The table below lists the minimum direct gap, volume per atom and density of 11 crystals that contain indium, all calculated with PBE+D3(BJ) in GPAW.

| crystal | minimum direct gap (eV) | volume per atom (Å³) | density (g/cm³) |
|---|---|---|---|
| AlInO3 (P6_3/mmc) | 2.6 | 11.1 | 5.698 |
| VInN2Cl2 (Cm) | 1.5 | 18.7 | 3.908 |
| In2BrClO2 (Pmm2) | 2.2 | 20.7 | 5.037 |
| LiInS2 (P3m1) | 0.7 | 22.2 | 3.469 |
| InCuP2Se6 (P-31c) | 0.2 | 22.7 | 5.225 |
| Al3InAs2P2 (P-4m2) | 1.3 | 22.7 | 3.725 |
| AlGaIn2Se3S (P3m1) | 0.6 | 26.0 | 4.760 |
| InSbTeSe2 (R3m) | 1.0 | 27.3 | 6.350 |
| InPTe2S2 (C2) | 0.4 | 29.1 | 4.420 |
| In8Te3Se3S2 (P3m1) | 0.2 | 30.5 | 5.457 |
| Ga3InTe4 (P3m1) | 0.3 | 31.0 | 5.589 |

For volume per atom, the extremes are Ga3InTe4 (31.0 Å³), with the largest value, and AlInO3 (11.1 Å³), with the smallest value. In most cases, the crystals with a larger minimum direct gap show a smaller volume per atom. Exceptions exist. Take InSbTeSe2: its minimum direct gap, 1.0 eV, is larger than that of InCuP2Se6, 0.2 eV. Yet its volume per atom, 27.3 Å³, is larger than that of InCuP2Se6, 22.7 Å³. The 4 crystals that contain tellurium have a mean volume per atom of 29.5 Å³. The rest average 20.6 Å³.